We list 13 crystals of three elements in the table below. Each row shows the density, formation energy, volume per atom and minimum direct gap of one crystal. These values were computed with PBE+D3(BJ) in VASP.

| crystal | structure | density (g/cm³) | formation energy (eV/atom) | volume per atom (Å³) | minimum direct gap (eV) |
|---|---|---|---|---|---|
| LiAlCl4 | P-4m2 | 2.5 | -1.432 | 19.651 | 1.84 |
| VOF3 | P4_1 | 3.2 | -2.592 | 12.826 | 3.05 |
| CuSbCl4 | C2/m | 3.7 | -0.689 | 24.739 | 0.62 |
| ZnGa2S4 | I-42m | 3.9 | -0.821 | 20.342 | 2.03 |
| Al4Sb3As | P-43m | 4.1 | -0.139 | 27.475 | 0.95 |
| ZnSiN2 | R3m | 4.8 | -0.567 | 10.513 | 0.69 |
| Sb4SeS5 | Cm | 5.0 | -0.331 | 24.063 | 0.21 |
| SiPbI6 | C2 | 5.3 | -0.628 | 39.167 | 0.83 |
| NaBiS2 | Fdd2 | 5.4 | -0.866 | 22.715 | 0.96 |
| NbSe2Br2 | C2/m | 5.4 | -0.871 | 25.052 | 0.70 |
| ZrSnSe4 | P-3m1 | 5.8 | -0.853 | 25.018 | 0.79 |
| CdSnO2 | Pm | 6.4 | -1.134 | 17.093 | 0.97 |
| Bi4Te3Se3 | P2/m | 7.8 | -0.307 | 30.944 | 0.17 |

No crystal in the table has a minimum direct gap above that of VOF3, which is 3.05 eV. None has a minimum direct gap below that of Bi4Te3Se3, which is 0.17 eV. As a rule, a larger minimum direct gap goes with a lower formation energy in this table.

Compare Al4Sb3As with CuSbCl4. The minimum direct gap is larger for Al4Sb3As (0.95 eV against 0.62 eV). The formation energy is higher for Al4Sb3As (-0.139 eV/atom against -0.689 eV/atom). This runs against the tendency. The tendency also fails for ZnGa2S4 and NbSe2Br2. Here ZnGa2S4 has a larger minimum direct gap (2.03 eV versus 0.70 eV). Its formation energy, however, is higher (-0.821 eV/atom versus -0.871 eV/atom). Consider the 4 crystals that contain selenium. Their minimum direct gap has a mean of 0.47 eV. The other crystals have a mean minimum direct gap of 1.33 eV.